**Calculated maximum atomic spin moment and density of states near the Fermi level of crystals that contain vanadium**

For 8 crystals that contain vanadium, the table gives the maximum atomic spin moment and density of states near the Fermi level. These are calculated values, obtained with PW91 in VASP 6.6.1. The crystal structures used here had been relaxed beforehand with PBE. The mean atomic mass is not a result of the calculations. It follows directly from the formula of each crystal. Whether all of these crystals can be made is not something these calculations reveal. Some exist only on paper.

```
crystal,max. spin moment of an atom (μB),DOS within 0.2 eV of the Fermi level (states/eV per atom),mean atomic mass (u)
V3Ga2Co3N2 (P-4m2),0.001,0.922,49.7
V3Mn3Ga2N2 (P-4m2),1.924,0.869,48.5
Ba2VAlSe6 (P4/mmm),0.867,0.736,82.6
VAg3 (Cu3Au type),2.621,0.705,93.6
BaVS3 (P6_3/mmc),0.779,0.695,56.9
VPbS3 (P6_3/mmc),0.465,0.690,70.9
Hf3V2N5 (Immm),1.293,0.542,70.7
V2Si3C5 (P3m1),0.081,0.416,24.6
```

The density of states near the Fermi level is highest for V3Ga2Co3N2, at 0.922 states/eV per atom, and lowest for V2Si3C5, at 0.416 states/eV per atom. The density of states near the Fermi level and the maximum atomic spin moment do not appear to be related in any clear way here. VAg3 and BaVS3 have nearly the same density of states near the Fermi level, 0.705 states/eV per atom and 0.695 states/eV per atom, but clearly different maximum atomic spin moments: 2.621 μB and 0.779 μB.